Calculated values of the density of states near the Fermi level and formation energy for 11 crystals that contain magnesium are collected in the table. The calculations used PBEsol in GPAW 26.7.0. Only the formula is needed for the mean atomic mass, so it does not depend on the calculations.

| crystal | structure | DOS within 0.2 eV of the Fermi level (states/eV per atom) | mean atomic mass (u) | formation energy (eV/atom) |
|---|---|---|---|---|
| MgPbSeC | R3m | 0.254 | 80.6 | 0.60 |
| MgGaCd | I-4m2 | 0.429 | 68.8 | 0.15 |
| Mg3Ag | P6_3/mmc | 0.324 | 45.2 | −0.13 |
| MgZrInRu | F-43m | 0.692 | 82.9 | −0.18 |
| Mg4GaSb | R-3m | 0.194 | 48.1 | −0.22 |
| SrMg4Si3 | P4/mmm | 0.206 | 33.6 | −0.29 |
| LuMgZn2 | Heusler | 0.329 | 82.5 | −0.30 |
| Ca2MgZnPd | Imm2 | 0.586 | 55.3 | −0.41 |
| MgScB4 | Pmmm | 0.200 | 18.8 | −0.52 |
| MgPt | R-3m | 0.455 | 109.7 | −0.53 |
| Mg2PtSi | P6_3/mmc | 0.240 | 67.9 | −0.63 |

For the formation energy, the extremes are MgPbSeC at 0.60 eV/atom and Mg2PtSi at −0.63 eV/atom. In this table, no clear link between the formation energy and the density of states near the Fermi level can be seen. Similar formation energy does not mean similar density of states near the Fermi level. For MgScB4 and MgPt the formation energy is −0.52 eV/atom and −0.53 eV/atom, the density of states near the Fermi level 0.200 states/eV per atom and 0.455 states/eV per atom.